### Point defects in crystals that contain silicon: maximum gap near the Fermi level and maximum atomic spin moment

The table lists maximum gap near the Fermi level and maximum atomic spin moment for 13 point defects in crystals that contain silicon. All values were obtained from PBE+D3(BJ) calculations in CP2K. Geometry relaxation had been carried out with PBEsol before these calculations.

```
crystal    crystal structure                                      defect  max. gap near the Fermi level (eV)  max. spin moment of an atom (μB)
Cs2SiAs2                Ibam                                      25% Sn                               0.383                              0.66
MgZnSiO4                Imma                  Cu-doped, cell of 28 atoms                               1.036                              0.73
Si2GeN4                   Cc            N interstitial, cell of 29 atoms                               1.109                              0.46
SiGeSn2O8               Cmm2  Sn vacancy (site 1 of 2), cell of 23 atoms                               1.355                              0.58
Si5GeN8                  I-4                  Bi-doped, cell of 28 atoms                               1.400                              0.18
Si4SeN4O                  Cm            N interstitial, cell of 31 atoms                               1.621                              0.80
BaSi6N8                 Imm2                                     12.5% C                               1.876                              0.78
Si2GeO6                   C2            H interstitial, cell of 37 atoms                               2.469                              0.77
SiGeO4                    C2                  Bi-doped, cell of 36 atoms                               2.663                              0.24
Si3N4                 P6_3/m                                     3.12% C                               2.665                              0.77
Mg2SiO4                P-3m1                                     6.25% N                               2.737                              0.85
Si3GeO8                   C2  Si vacancy (site 2 of 2), cell of 47 atoms                               3.016                              0.91
SiO2                  P3_121                   N-doped, cell of 27 atoms                               4.327                              0.91
```

We find the smallest maximum gap near the Fermi level for Cs2SiAs2 with 25% Sn, 0.383 eV, and the largest for N-doped SiO2, 4.327 eV. The data show a tendency for maximum atomic spin moment to be larger where maximum gap near the Fermi level is larger. An exception is Bi-doped Si5GeN8, whose maximum gap near the Fermi level of 1.400 eV exceeds that of Cs2SiAs2 with 25% Sn (0.383 eV), yet whose maximum atomic spin moment (0.18 μB) is smaller than that of Cs2SiAs2 with 25% Sn (0.66 μB). On average, maximum gap near the Fermi level is 2.403 eV for the 8 crystals that contain oxygen and 1.487 eV for the rest.